For 21 crystals that contain aluminium, the band gaps are given in the following table. The values were obtained from calculations with revPBE+D3(BJ) in Quantum ESPRESSO 7.5. The crystal structures used here had been relaxed beforehand with a different method, PBE. The mean atomic mass in the table is not a result of the calculations. It follows directly from the formula.

| crystal | mean atomic mass (u) | band gap (eV) |
|---|---|---|
| GaAl3N4 (P6_3mc) | 25.84 | 3.474 |
| AlGaO3 (C2/m) | 28.94 | 3.094 |
| AlGa5N6 (Cm) | 38.30 | 2.172 |
| Al4GaP5 (I-4m2) | 33.25 | 1.697 |
| Al3GaP4 (P6_3mc) | 34.32 | 1.577 |
| Al3InP4 (Amm2) | 39.96 | 1.502 |
| AlSb (zinc blende) | 74.37 | 1.248 |
| AlGa3Cu4O8 (P-3m1) | 38.65 | 0.968 |
| Al2AsP (P2_13) | 39.96 | 0.725 |
| AlGa2In2N5 (C222_1) | 46.61 | 0.722 |
| Al3Ga4As7 (R3m) | 63.16 | 0.684 |
| GaAlSb2 (P-4m2) | 85.06 | 0.429 |
| Al3GaP2N2 (Cmc2_1) | 30.08 | 0.305 |
| AlGaSbAs (R3m) | 73.35 | 0.000 |
| Al3Sb2N (P3m1) | 56.41 | 0.000 |
| AlGa6Sb2As5 (Cm) | 75.96 | 0.000 |
| AlInSbP (P3m1) | 73.63 | 0.000 |
| Al6Sb4AsN (P3m1) | 61.49 | 0.000 |
| Al3Ga3Sb4As2 (Pm) | 77.25 | 0.000 |
| AlGa5Sb6 (Cm) | 92.18 | 0.000 |
| AlGa3Au4O8 (P-3m1) | 72.00 | 0.000 |

The table can be split into the 9 crystals that contain antimony and the rest. The mean band gap is 0.186 eV for the first group and 1.410 eV for the second. A higher mean atomic mass mostly goes with a smaller band gap in this table, but not in every case.

The trend does not hold everywhere. Compared with Al3GaP2N2, AlSb has a higher mean atomic mass (74.37 u against 30.08 u), but its band gap is larger (1.248 eV against 0.305 eV). A second case of this kind is given by GaAlSb2 and Al3Sb2N. The mean atomic mass is 85.06 u for GaAlSb2 and 56.41 u for Al3Sb2N, so it is higher for GaAlSb2. The band gap, however, is 0.429 eV for GaAlSb2 and 0.000 eV for Al3Sb2N, which means that it is larger for GaAlSb2.

A band gap from revPBE+D3(BJ) is usually smaller than the measured band gap of the same crystal.